Calculations with PET-OMat-S in UPET supplied the substitution energy, distance to the site's neighbours and change in volume per atom for the 12 antimony-doped crystals listed here.

| crystal | crystal structure | defect | substitution energy (eV) | mean distance to neighbours (Å) | change in volume (%) |
|---|---|---|---|---|---|
| MgF2 | P4_2/mnm | Sb-doped, −2.4% biaxial strain in the (001) plane, cell of 24 atoms | 7.57 | 2.3024 | 5.646 |
| Mg2SiSnN4 | I-4 | Sb-doped, +3% biaxial strain in the (001) plane, cell of 32 atoms | 4.31 | 2.0155 | 3.446 |
| B2TeS2 | I4_1md | Sb-doped, cell of 30 atoms | 2.06 | 2.3173 | 3.392 |
| Hf3Ru3As2P | P-6 | Sb-doped, cell of 27 atoms | 0.98 | 2.7329 | 1.840 |
| Zn5Te4S | R3m | Sb-doped, cell of 40 atoms | 1.71 | 2.8070 | 1.669 |
| MgSe | wurtzite | Sb-doped, cell of 48 atoms | 2.99 | 2.7222 | 1.345 |
| Mo3Ge | Pm-3n | Sb-doped, cell of 32 atoms | 1.09 | 2.8290 | 1.214 |
| Zr3Ti3SiGe2 | P-62m | Sb-doped, cell of 54 atoms | 0.24 | 2.8862 | 0.787 |
| Pb6Te5Se | P-3m1 | Sb-doped, cell of 36 atoms | 1.02 | 3.1027 | 0.327 |
| Cd2TeSe | R3m | Sb-doped, −1.2% biaxial strain in the (0001) plane, cell of 28 atoms | 1.49 | 2.7570 | 0.210 |
| Si4GeSn3 | P2 | Sb-doped, cell of 32 atoms | 0.20 | 2.7259 | 0.171 |
| Mn3Cd2Te5 | R3m | Sb-doped, cell of 30 atoms | 1.20 | 2.7353 | −0.899 |

Of all the entries, Sb-doped MgF2 shows the highest substitution energy and Sb-doped Si4GeSn3 the lowest: 7.57 eV against 0.20 eV. There is a general tendency for the substitution energy to be higher where the change in volume per atom is larger.

The trend fails for Sb-doped Hf3Ru3As2P against Sb-doped Cd2TeSe: Sb-doped Hf3Ru3As2P leads in change in volume per atom (1.840 % against 0.210 %), but its substitution energy is lower (0.98 eV against 1.49 eV). A mean substitution energy of 4.96 eV is found for the 3 entries that contain magnesium, compared with 1.11 eV for the rest. All defects are taken to be neutral. Their energies are given for atoms exchanged with the pure elements.